Listed here are 8 crystals that contain oxygen with their density, volume per atom and minimum direct gap. These are calculated values, obtained with RPBE+D3 in VASP, not measurements.

```
crystal         structure  density (g/cm³)  volume per atom (Å³)  minimum direct gap (eV)
SiO2               rutile            4.156                  8.00                     5.16
Si3GeO8              Immm            4.667                  8.45                     3.54
Mg3ZnO4              Cmmm            4.312                  9.74                     3.28
Mg3ZnO4            P4/mmm            4.307                  9.75                     3.36
Mg3ZnO4             Pm-3m            4.305                  9.75                     3.26
LaAlO3   cubic perovskite            6.422                 11.06                     3.69
In2O3                R-3c            6.904                 13.36                     1.08
In2O3                 R-3            6.553                 14.07                     1.13
```

As a rule, crystals with a larger minimum direct gap have a smaller volume per atom, though the tendency is not strict. LaAlO3 and Mg3ZnO4 (Cmmm) show an exception. The minimum direct gap is larger for LaAlO3 (3.69 eV, against 3.28 eV for Mg3ZnO4 (Cmmm)), yet the volume per atom of LaAlO3 is larger: 11.06 Å³ against 9.74 Å³. The largest minimum direct gap in the table belongs to SiO2 (5.16 eV). The smallest minimum direct gap belongs to In2O3 (R-3c) (1.08 eV).